Band gaps of crystals of space group Cmcm from calculation

Calculations with WC in GPAW supply the band gaps of 11 crystals of space group Cmcm, and the table collects the results. The structures used here were not relaxed with the same method but had been relaxed beforehand with PBE. The mean atomic mass requires no calculation of the crystal at all, since it follows from the formula.

| crystal | band gap (eV) | mean atomic mass (u) |
|---|---|---|
| MgCr2O4 | 1.4 | 27.5 |
| FeB | 0.0 | 33.3 |
| LiZrCuS3 | 0.5 | 43.0 |
| SrZrO3 | 3.5 | 45.4 |
| Na2ZnGe | 0.0 | 46.0 |
| MgHf2O5 | 4.8 | 57.7 |
| ZrSi | 0.0 | 59.7 |
| CaAg | 0.0 | 74.0 |
| CsInCl2 | 1.9 | 79.7 |
| WSiGe | 0.0 | 94.9 |
| K2AgBi | 0.7 | 98.8 |

A close similarity in mean atomic mass does not guarantee one in band gap. SrZrO3 (45.4 u) and Na2ZnGe (46.0 u) are a case in point, with a band gap of 3.5 eV and 0.0 eV. No clear trend emerges when the band gap is set against the mean atomic mass for the crystals listed here. The 3 crystals that contain oxygen have a mean band gap of 3.2 eV, compared with 0.4 eV for the remaining ones.